Computed maximum atomic spin moment, mean nearest-neighbour distance, work function and surface energy across films with (110) faces

Table of maximum atomic spin moment, mean nearest-neighbour distance, work function and surface energy, calculated with PBE in VASP 6.6.1, covering 8 films with (110) faces.

| crystal | crystal structure | film | max. spin moment of an atom (μB) | mean nearest-neighbour distance (Å) | work function (eV) | surface energy (J/m²) |
|---|---|---|---|---|---|---|
| CoNiCu(110) | I4mm | 7.1 Å | 1.9 | 2.42 | 4.64 | 2.0 |
| CoNi2Cu(110) | P4mm | 7.1 Å | 1.9 | 2.43 | 4.72 | 2.1 |
| Fe2Ni(110) | I4/mmm | 5.3 Å | 2.9 | 2.47 | 4.47 | 2.3 |
| FeNi(110) | P4/mmm | 5.3 Å | 2.9 | 2.48 | 4.60 | 2.3 |
| MnNi(110) | P4/mmm | 12.5 Å | 3.7 | 2.49 | 4.57 | 1.7 |
| Al2CoAg(110) | P4/mmm | 6.1 Å | 0.7 | 2.55 | 4.68 | 1.4 |
| MnAlInCu(110) | P4mm | 4.2 Å | 3.4 | 2.58 | 4.25 | 1.0 |
| MnSb4(110) | C2/m | 3.9 Å | 3.7 | 2.67 | 4.33 | 0.5 |

Of all entries, CoNi2Cu(110) shows the largest work function (4.72 eV) and MnAlInCu(110) the smallest (4.25 eV). Most crystals with a larger work function have a smaller maximum atomic spin moment, but the trend is not strict. The trend fails for MnNi(110) and MnAlInCu(110). Although the work function of MnNi(110) is larger (4.57 eV, against 4.25 eV), its maximum atomic spin moment is larger, at 3.7 μB against 3.4 μB. Averaged over the 3 crystals that contain manganese, the work function is 4.38 eV. The remaining crystals average 4.62 eV.